Table 1 gives calculated values of degree of spin polarisation near the Fermi level and Fermi velocity for 11 crystals that contain aluminium. The calculations used r2SCAN and were run in VASP 6.6.1. Before these calculations, all structures had been relaxed with PBEsol. The mean atomic mass is not a calculated result. It follows directly from the chemical formula.

```
crystal   structure  degree of spin polarisation (%)  mean Fermi velocity (×10⁵ m/s)  mean atomic mass (u)
CrAlCo2     Heusler                               95                             2.1                 49.21
AlFeNiRh       Pmmm                               64                             3.3                 61.11
AlCo3         Fm-3m                               59                             3.5                 50.95
Al2CoRh      P4/mmm                               50                             4.9                 53.95
Mn2AlAu        Pmmm                               46                             3.9                 83.46
Al2CoNi         R3m                               42                             3.1                 42.90
MnAlPt2     Heusler                               16                             8.0                118.02
Al2CoCu         R3m                                5                             5.4                 44.11
AlCoAu         P3m1                                5                             5.3                 94.30
AlCoAg         P3m1                                4                             5.9                 64.59
MnAlCd2     Heusler                                3                             7.3                 76.69
```

The data show a tendency for the Fermi velocity and the degree of spin polarisation near the Fermi level to move in opposite directions. A crystal with a higher Fermi velocity mostly has a lower degree of spin polarisation near the Fermi level. The trend does not hold for AlCo3 relative to Al2CoNi. The Fermi velocity is higher for AlCo3 (3.5 ×10⁵ m/s) than for Al2CoNi (3.1 ×10⁵ m/s). The degree of spin polarisation near the Fermi level of AlCo3 (59 %) is nonetheless higher than that of Al2CoNi (42 %). A further exception is MnAlPt2, which has a higher Fermi velocity than AlCoAg (8.0 ×10⁵ m/s against 5.9 ×10⁵ m/s). Its degree of spin polarisation near the Fermi level, however, is higher, at 16 % against 4 %. At 95 %, the degree of spin polarisation near the Fermi level of CrAlCo2 is the highest in the set. At 3 %, that of MnAlCd2 is the lowest.